Calculated band gaps of crystals of space group Cm that contain nitrogen

For 11 crystals of space group Cm that contain nitrogen, the band gaps were calculated with HSE06 using VASP. The results are collected in the following table. Prior to these calculations, all structures had been relaxed using r2SCAN. The mean atomic mass listed in the table is not a calculated result. It follows directly from the chemical formula.

| crystal | band gap (eV) | mean atomic mass (u) |
|---|---|---|
| GaInAsN | 0.00 | 68 |
| AlIn2PN2 | 0.55 | 53 |
| AlGa5As2N4 | 0.00 | 48 |
| AlGaIn2N4 | 1.83 | 48 |
| YSc2InN4 | 2.03 | 44 |
| AlGa3PN3 | 0.98 | 39 |
| Y3Sc3AlN7 | 1.26 | 38 |
| Al3InN4 | 3.52 | 31 |
| Al2GaPN2 | 0.92 | 30 |
| ScAlN2 | 1.90 | 25 |
| GaInH6N2F6 | 6.83 | 21 |

Crystals with a higher mean atomic mass tend to have a smaller band gap. The tendency does not hold for YSc2InN4 and Al2GaPN2. Although the mean atomic mass of YSc2InN4 is higher (44 u, compared with 30 u), its band gap of 2.03 eV is larger than the 0.92 eV of Al2GaPN2.